**Table of density of states near the Fermi level and work function for films that contain antimony**

Listed here are 12 films that contain antimony together with their density of states near the Fermi level and work function, which were obtained from PBE calculations in the unnamed plane-wave code.

| crystal | crystal structure | film | DOS within 0.2 eV of the Fermi level (states/eV per atom) | work function (eV) |
|---|---|---|---|---|
| In2SbP(11-20) | R-3m | 6.0 Å | 0.674 | 4.12 |
| Cu3Ag3Sb2(100) | – | 9 Å, Ag at the surface | 0.307 | 4.34 |
| B7Sb2P5(110) | – | 11 Å, Sb at the surface | 0.163 | 4.00 |
| InPd6Sn2Sb3(100) | – | 8 Å, Sn at the surface | 0.397 | 4.37 |
| CrSb(10-10) | NiAs type | 13.9 Å | 0.510 | 4.79 |
| CrSb2(010) | Pnnm | 3.4 Å | 1.026 | 4.63 |
| La4BiSb(100) | I4mm | 9.4 Å | 1.459 | 2.85 |
| Cu2Sb(001) | P4/nmm | 6.1 Å | 0.371 | 4.73 |
| HfTiSbP(11-20) | P6_3mc | 7.5 Å | 0.645 | 4.19 |
| InPd2Sb(100) | Pmma | 10.5 Å | 0.328 | 4.35 |
| In2Sb(110) | – | 15 Å, Sb at the surface | 0.577 | 4.60 |
| Cu3Sb(100) | – | 9 Å, Cu at the surface | 0.262 | 4.33 |

Across the table, the density of states near the Fermi level ranges from 0.163 states/eV per atom for B7Sb2P5(110) to 1.459 states/eV per atom for La4BiSb(100). Within this set, the work function does not follow the density of states near the Fermi level in any obvious way. Averaged over the 3 entries that contain copper, the density of states near the Fermi level is 0.313 states/eV per atom, whereas the remaining crystals average 0.642 states/eV per atom.